Computed surface energy, band gap, electron affinity and ionisation energy across films with (11-20) faces

Calculations with PBE in Quantum ESPRESSO gave the surface energy, band gap, electron affinity and ionisation energy shown here. The set covers 8 films with (11-20) faces.

| crystal | crystal structure | film | surface energy (J/m²) | band gap (eV) | electron affinity (eV) | ionisation energy (eV) |
|---|---|---|---|---|---|---|
| In2SbAs(11-20) | R3m | 6.8 Å | 0.39 | 0.39 | 4.3 | 4.74 |
| AlSb(11-20) | wurtzite | 8.8 Å | 0.48 | 1.27 | 3.8 | 5.05 |
| ZnSiN2(11-20) | P3m1 | 6.1 Å | 0.97 | 1.30 | 4.1 | 5.42 |
| InP(11-20) | wurtzite | 6.3 Å | 0.56 | 1.32 | 4.2 | 5.49 |
| ZnHgS2(11-20) | R3m | 8.1 Å | 0.20 | 1.35 | 4.6 | 5.92 |
| CuCl(11-20) | wurtzite | 3.8 Å | 0.03 | 1.58 | 3.3 | 4.87 |
| CdZnS2(11-20) | P3m1 | 4.0 Å | 0.24 | 2.62 | 3.6 | 6.27 |
| PbAs2O6(11-20) | P-31m | 7.5 Å | 0.58 | 2.89 | 4.4 | 7.25 |

Of all entries, PbAs2O6(11-20) shows the largest band gap, 2.89 eV. At the other end is In2SbAs(11-20), with 0.39 eV. A larger band gap usually goes with a higher ionisation energy in this table. The trend fails for CuCl(11-20) against ZnSiN2(11-20). Band gap: 1.58 eV and 1.30 eV. Ionisation energy: 4.87 eV and 5.42 eV. The ionisation energy of CuCl(11-20) is lower despite the larger band gap.